In the table below are the maximum atomic spin moment, density of states near the Fermi level and work function of 9 films that contain cobalt. These values were not taken from elsewhere but calculated by us with LDA in CP2K 2026.2. Before these calculations, the crystal structures had been relaxed with PBE.

| crystal | crystal structure | film | max. spin moment of an atom (μB) | DOS within 0.2 eV of the Fermi level (states/eV per atom) | work function (eV) |
|---|---|---|---|---|---|
| Al2CoAg(110) | P4/mmm | 8.2 Å | 0.000 | 0.50 | 4.889 |
| Mn2CoSi(110) | F-43m | 4.0 Å | 4.106 | 0.78 | 3.958 |
| Co3Ge2(11-20) | P-6m2 | 3.9 Å | 1.373 | 1.32 | 4.689 |
| ZrCoH3(100) | Cmcm | 3.5 Å | 1.135 | 0.42 | 4.041 |
| Al2CoNi(110) | P4/mmm | 8.2 Å | 0.209 | 0.58 | 4.930 |
| FeCo(110) | CsCl type | 4.0 Å | 2.959 | 0.82 | 4.488 |
| TiCo2Sn(110) | Heusler | 6.5 Å | 0.497 | 0.70 | 4.564 |
| CoNiSi2(110) | Pmm2 | 6.6 Å | 0.000 | 0.65 | 5.036 |
| AlCoNi(110) | half-Heusler | 3.9 Å | 1.402 | 1.32 | 4.514 |

In most cases, the crystals whose work function is larger are those whose maximum atomic spin moment is smaller. The comparison between AlCoNi(110) and ZrCoH3(100) runs the other way. Although the work function of AlCoNi(110) is larger, at 4.514 eV against 4.041 eV, its maximum atomic spin moment is larger, at 1.402 μB against 1.135 μB.